Lattice parameter a and density of states near the Fermi level for a set of crystals with the bcc structure

The table below lists the lattice parameter a and density of states near the Fermi level of 8 crystals with the bcc structure, all calculated with optB88-vdW in CP2K 2026.2.

```
crystal  a (Å)  DOS within 0.2 eV of the Fermi level (states/eV per atom)
Ba        4.98                                                       1.08
Zr        3.56                                                       1.58
Hf        3.54                                                       1.92
Li        3.43                                                       0.46
Ag        3.32                                                       0.28
Al        3.26                                                       0.43
Ti        3.24                                                       2.23
V         2.99                                                       1.82
```

The largest lattice parameter a in this table is that of Ba, 4.98 Å, while the smallest is that of V, 2.99 Å. In this table, the lattice parameter a and the density of states near the Fermi level show no clear relation to each other. Al and Ti have nearly the same lattice parameter a (3.26 Å and 3.24 Å), but their density of states near the Fermi level differs clearly: 0.43 states/eV per atom against 2.23 states/eV per atom.